### Results for crystals of space group Cmcm, net spin moments per atom

For 13 crystals of space group Cmcm, net spin moments per atom were computed with PBE+U, using VASP, and are collected below. Unlike the other columns, the mean atomic mass was not obtained from the calculations. It follows from the formula. Whether every crystal listed here can actually be made is not settled by calculations like these, and some are known only on paper.

```
crystal	mean atomic mass (u)	net moment per atom (μB)
EuGa3Ir2	124.26	1.19
EuGa3Ni2	79.75	1.19
VMnTlF7	44.32	0.60
NaHfMnF7	38.94	0.50
MnGaAgO4	42.36	0.46
In2Ni2O5	47.45	0.44
GdFe6Ge6	71.39	0.34
MnAl2F9	23.32	0.33
Ba2CaCr2O7	44.23	0.33
CsZrNiF7	41.58	0.20
EuAl10Fe2	41.04	0.00
Gd2CO5	50.81	0.00
EuIn2IrSn2	135.21	0.00
```

Among the 3 crystals that contain gallium, the mean net spin moment per atom comes to 0.95 μB, while the others have a mean of 0.27 μB. Plotted against each other, net spin moment per atom and mean atomic mass scatter without a clear trend in this set.